Below are the calculated lattice parameter c and transverse speed of sound of 7 crystals of space group P-3m1 that contain sulfur. All values were obtained with LDA in SIESTA.

\begin{tabular}{lrr}
\hline
crystal & c (Å) & transverse speed of sound (km/s) \\
\hline
Ge3SeS2 & 9.382 & 3.3 \\
BaLi2S2 & 7.031 & 2.9 \\
BaNa2S2 & 7.305 & 2.7 \\
Cd3SeS2 & 9.421 & 2.4 \\
K2BaS2 & 7.811 & 2.3 \\
Pb3SeS2 & 10.304 & 2.1 \\
BaAg2S2 & 7.055 & 1.9 \\
\hline
\end{tabular}

The highest transverse speed of sound in the table belongs to Ge3SeS2, at 3.3 km/s. The lowest transverse speed of sound belongs to BaAg2S2, at 1.9 km/s. The transverse speed of sound varies without clear dependence on the lattice parameter c in this table. BaLi2S2 and BaAg2S2 have nearly the same lattice parameter c (7.031 Å and 7.055 Å), but their transverse speed of sound differs clearly: 2.9 km/s against 1.9 km/s.